Below are the mean nearest-neighbour distance and formation energy of 11 crystals of four elements, obtained from PBE calculations in VASP.

| crystal | structure | mean nearest-neighbour distance (Å) | formation energy (eV/atom) |
|---|---|---|---|
| ScNbSn2O6 | P4/mmm | 2.149 | -2.177 |
| Li2MnCoP2 | P-4m2 | 2.353 | -0.687 |
| ZrTi2NbSi4 | Pm | 2.521 | -0.757 |
| CaV4CuO12 | P-1 | 1.764 | -2.269 |
| Zn5PbTe5Se | P3m1 | 2.671 | -0.423 |
| HfTiCN | C2/m | 2.171 | -1.368 |
| Mg2Cd3Hg3S8 | P222 | 2.513 | -0.633 |
| SrTi2SnO6 | Amm2 | 1.981 | -2.754 |
| NbSi3Ge2C2 | Cmm2 | 2.055 | 0.281 |
| PtSnPbC | P3m1 | 2.381 | 0.576 |
| MgZn6CdO8 | Pm | 2.011 | -1.523 |

- The formation energy ranges from -2.754 eV/atom for SrTi2SnO6 to 0.576 eV/atom for PtSnPbC.
- Ordered by mean nearest-neighbour distance, the crystals fall roughly into the same order of formation energy.
- Compared with NbSi3Ge2C2, ZrTi2NbSi4 has a larger mean nearest-neighbour distance (2.521 Å against 2.055 Å) but a lower formation energy (-0.757 eV/atom against 0.281 eV/atom), contrary to the trend.
- Crystals that contain oxygen, 4 in number, average -2.181 eV/atom in formation energy, while the remainder average -0.430 eV/atom.

Not all of these crystals need be realizable, since calculations of this kind do not address synthesis, and some exist only on paper.